Computed density and mean nearest-neighbour distance for crystals that contain calcium

The density and mean nearest-neighbour distance given here for 11 crystals that contain calcium are results of SevenNet-0 calculations run in SevenNet. The mean atomic mass is fixed by the formula of each crystal.

\begin{tabular}{lrrrr}
\hline
crystal & structure & mean atomic mass (u) & density (g/cm³) & mean nearest-neighbour distance (Å) \\
\hline
CaB2C2 & I4/mcm & 17 & 2.66 & 1.7728 \\
RbCaCO3F & P-6m2 & 29 & 3.10 & 1.8134 \\
Ca2PbH6 & P-3m1 & 33 & 4.05 & 2.3274 \\
Ca2FeSbO6 & P4/mmm & 35 & 4.70 & 2.0938 \\
CaSb2O6 & P-31m & 42 & 5.04 & 2.0655 \\
SrCaRuSnO6 & P4mm & 44 & 5.51 & 2.1069 \\
BaCaTi4Pb2O12 & Amm2 & 49 & 5.82 & 1.9930 \\
Ca2Ge & P6\_3/mmc & 51 & 3.11 & 3.1440 \\
BaCaSnO4 & Cmc2\_1 & 51 & 5.44 & 2.1893 \\
CaNb2Pb3O9 & P-3m1 & 66 & 7.11 & 2.1419 \\
RbCaBr3 & cubic perovskite & 73 & 3.21 & 3.1072 \\
\hline
\end{tabular}

Crystals with a larger mean nearest-neighbour distance tend to have a higher mean atomic mass. The tendency does not hold for Ca2PbH6 and BaCaTi4Pb2O12. Although Ca2PbH6 has a larger mean nearest-neighbour distance, 2.3274 Å against 1.9930 Å, its mean atomic mass of 33 u is lower than the 49 u of BaCaTi4Pb2O12. The mean nearest-neighbour distance ranges from 1.7728 Å for CaB2C2 to 3.1440 Å for Ca2Ge.